**Gap between filled and empty levels and maximum atomic spin moment across point defects in crystals that contain arsenic**

Table entries give the gap between filled and empty levels and maximum atomic spin moment for 8 point defects in crystals that contain arsenic. These values come from r2SCAN+D3(BJ) calculations carried out in the unnamed plane-wave code. The structures were not relaxed at the level used here. They were relaxed beforehand with r2SCAN.

\begin{tabular}{lrrrr}
\hline
crystal & crystal structure & defect & gap between filled and empty levels (eV) & max. spin moment of an atom (μB) \\
\hline
Sr3As2O8 & R-3m & Sn-doped, cell of 26 atoms & 0.0 & 0.30 \\
NaMgAs & P4/nmm & As interstitial, cell of 49 atoms & 0.4 & 0.16 \\
Ga3AsN2 & Cmc2\_1 & F interstitial, cell of 37 atoms & 0.6 & 0.24 \\
K2GeAs2 & Ibam & Ge vacancy, cell of 29 atoms & 0.0 & 0.34 \\
In7As5P2 & R3m & As vacancy (site 2 of 5), cell of 41 atoms & 0.0 & 0.07 \\
AlGa2InAs4 & P-4m2 & Ti-doped, cell of 32 atoms & 0.3 & 0.78 \\
GaAs & wurtzite & Te-doped, cell of 36 atoms & 0.0 & 0.24 \\
Sr2As & I4/mmm & Sr vacancy (8-fold site), cell of 29 atoms & 0.0 & 0.08 \\
\hline
\end{tabular}

The maximum atomic spin moment ranges from 0.07 μB for the As vacancy in In7As5P2 to 0.78 μB for Ti-doped AlGa2InAs4. No clear trend connects the maximum atomic spin moment with the gap between filled and empty levels here. The mean maximum atomic spin moment is 0.42 μB for the 3 crystals that contain gallium. It is 0.19 μB for all other crystals in the table.